This table holds calculated values of the distance to the site's neighbours, change in volume per atom and maximum gap near the Fermi level for 16 point defects in crystals that contain sulfur. The calculations were done in GPAW at the PBE+D3(BJ) level.

```
crystal,crystal structure,defect,mean distance to neighbours (Å),change in volume (%),max. gap near the Fermi level (eV)
Sn4Se5S3,Cm,"P-doped, cell of 24 atoms",2.604,-2.8,0.28
GaInSeS,Cm,"Cl-doped, cell of 36 atoms",2.761,-2.3,0.72
WMoS4,P-6m2,6.25% P,2.412,-1.0,0.56
WMo3S8,Pmm2,"Re-doped, cell of 24 atoms",2.395,-0.9,0.60
Ga2In2SeS3,P3m1,"Hg-doped, +1.5% biaxial strain in the (0001) plane, cell of 32 atoms",2.708,-0.9,0.40
WSeS,Cm,12.5% As,2.553,-0.5,0.74
Ga8Te3Se4S,P3m1,"Al-doped, cell of 48 atoms",2.397,-0.1,0.42
Sb4Se3SI4,Pm,"Cl-doped, cell of 24 atoms",2.869,0.2,1.27
Ga4SeS3,P3m1,"Br-doped, cell of 32 atoms",2.695,1.3,0.86
W2SeS3,R3m,"Sb-doped, cell of 24 atoms",2.736,1.7,0.69
MoSeS,Pm,"I-doped, cell of 24 atoms",2.768,1.8,0.49
W3Se2S4,P3m1,"I-doped, cell of 36 atoms",2.799,2.1,0.46
In4Se3S,P3m1,"I-doped, cell of 32 atoms",2.971,2.7,0.41
Ga2SeS,P-6m2,"I-doped, cell of 32 atoms",2.851,2.7,0.50
WMoSe3S,P3m1,25% Bi,2.833,3.3,0.74
MoS2,P6_3/mmc,"Bi-doped, cell of 24 atoms",2.865,3.6,0.54
```

Crystals with a larger change in volume per atom mostly have a larger distance to the site's neighbours as well, although this is a tendency rather than a strict rule. An exception appears with Al-doped Ga8Te3Se4S and Cl-doped GaInSeS. The distance to the site's neighbours of Al-doped Ga8Te3Se4S is smaller (2.397 Å, against 2.761 Å for Cl-doped GaInSeS), even though Al-doped Ga8Te3Se4S has the larger change in volume per atom (-0.1 %, against -2.3 %). A similar case involves I-doped W3Se2S4 and Cl-doped Sb4Se3SI4. Comparing the two, I-doped W3Se2S4 has the larger change in volume per atom at 2.1 %, whereas Cl-doped Sb4Se3SI4 has 0.2 %. Even so, the distance to the site's neighbours of I-doped W3Se2S4 is smaller than that of Cl-doped Sb4Se3SI4, 2.799 Å against 2.869 Å. The distance to the site's neighbours ranges from 2.395 Å for Re-doped WMo3S8 up to 2.971 Å for I-doped In4Se3S.